The following table gives calculated values of defect formation energy and gap between filled and empty levels for 6 point defects in crystals that contain carbon. All calculations used PBE and were run in ABINIT 10.8.3.

| crystal | crystal structure | defect | defect formation energy (eV) | gap between filled and empty levels (eV) |
|---|---|---|---|---|
| Si5SnC6 | P31m | Si vacancy (site 1 of 2), cell of 35 atoms | 7.8 | 0.000 |
| SiC2 | P3m1 | Si-on-C antisite (site 3 of 4), −1.2% biaxial strain in the (0001) plane, cell of 24 atoms | 6.5 | 0.000 |
| SiC | P6_3mc | Si vacancy (site 2 of 2), +4.5% biaxial strain in the (0001) plane, cell of 31 atoms | 6.5 | 0.302 |
| Li2CO3 | C2/c | Li vacancy, cell of 35 atoms | 4.7 | 0.000 |
| Zn3CS | R32 | C interstitial, cell of 31 atoms | 1.6 | 0.655 |
| SnC | wurtzite | Sn-on-C antisite, cell of 36 atoms | 1.3 | 0.346 |

As a rule, though not without exception, a crystal with a higher defect formation energy has a smaller gap between filled and empty levels. The trend does not hold for every pair. The Si vacancy in SiC has the higher defect formation energy (6.5 eV against 4.7 eV), yet its gap between filled and empty levels is larger than that of the Li vacancy in Li2CO3 (0.302 eV against 0.000 eV).

The defect energies are for neutral defects, with atoms exchanged with the pure elements.